## Crystals that contain hafnium: formation energy, volume per atom and density

Calculations with SevenNet-l3i5 in SevenNet give the formation energy, volume per atom and density of the 7 crystals that contain hafnium listed in the table below. Unlike the other columns, the mean atomic mass is not calculated but follows from the formula alone.

| crystal | structure | formation energy (eV/atom) | mean atomic mass (u) | volume per atom (Å³) | density (g/cm³) |
|---|---|---|---|---|---|
| HfTiF6 | Fm-3m | -3.451 | 42.5 | 17.595 | 4.015 |
| ZrHf3O8 | P-4m2 | -3.450 | 62.9 | 11.384 | 9.174 |
| Zr3HfO8 | P-43m | -3.350 | 48.3 | 11.483 | 6.992 |
| LaHfNO2 | I2_12_12_1 | -2.877 | 72.7 | 14.068 | 8.579 |
| ZrHfVN3 | Imm2 | -1.467 | 60.4 | 11.044 | 9.089 |
| ZrHf2TiSe8 | P-42m | -1.031 | 94.0 | 23.713 | 6.582 |
| HfSnS4 | I4_1/a | -0.817 | 70.9 | 21.427 | 5.495 |

The volume per atom spans a range from 11.044 Å³ for ZrHfVN3 up to 23.713 Å³ for ZrHf2TiSe8. The density tends to run against the volume per atom. Crystals whose volume per atom is larger mostly show a lower density, though not in every case. One departure from the rule is found in ZrHf2TiSe8, whose volume per atom of 23.713 Å³ is larger than the 17.595 Å³ of HfTiF6, while its density of 6.582 g/cm³ is higher than the 4.015 g/cm³ of HfTiF6. One might expect ZrHf2TiSe8, with its larger volume per atom, to be the less dense crystal. It is the denser one because its mean atomic mass is 94.0 u, against 42.5 u for HfTiF6, and density is this mass divided by the volume per atom. The 3 crystals that contain oxygen have a mean volume per atom of 12.312 Å³, the others one of 18.445 Å³.